Calculated shear modulus, bulk modulus, mean nearest-neighbour distance and density for 7 crystals of three elements. Method rigid-ion Morse, program LAMMPS.

| crystal | structure | shear modulus (GPa) | bulk modulus (GPa) | mean nearest-neighbour distance (Å) | density (g/cm³) |
|---|---|---|---|---|---|
| TiGeO4 | Pmmm | 145.88 | 252.90 | 1.91 | 5.146 |
| ZrGeO4 | P2_12_12 | 121.43 | 257.98 | 1.90 | 5.743 |
| Mg4NiO5 | C2/m | 103.68 | 173.01 | 2.11 | 4.141 |
| BaSr4O5 | Immm | 38.19 | 70.73 | 2.57 | 5.306 |
| MgCoO2 | R3m | 31.46 | 119.70 | 1.98 | 3.964 |
| Sr2MnO3 | C2/c | 24.30 | 63.00 | 2.18 | 4.803 |
| MgCoO2 | Ama2 | 18.42 | 106.66 | 1.96 | 3.809 |

In most rows a higher bulk modulus goes with a higher shear modulus. Exception: ZrGeO4 has the higher bulk modulus (257.98 GPa vs 252.90 GPa for TiGeO4), but its shear modulus is lower (121.43 GPa vs 145.88 GPa). The highest shear modulus belongs to TiGeO4 (145.88 GPa) and the lowest to MgCoO2 (Ama2) (18.42 GPa).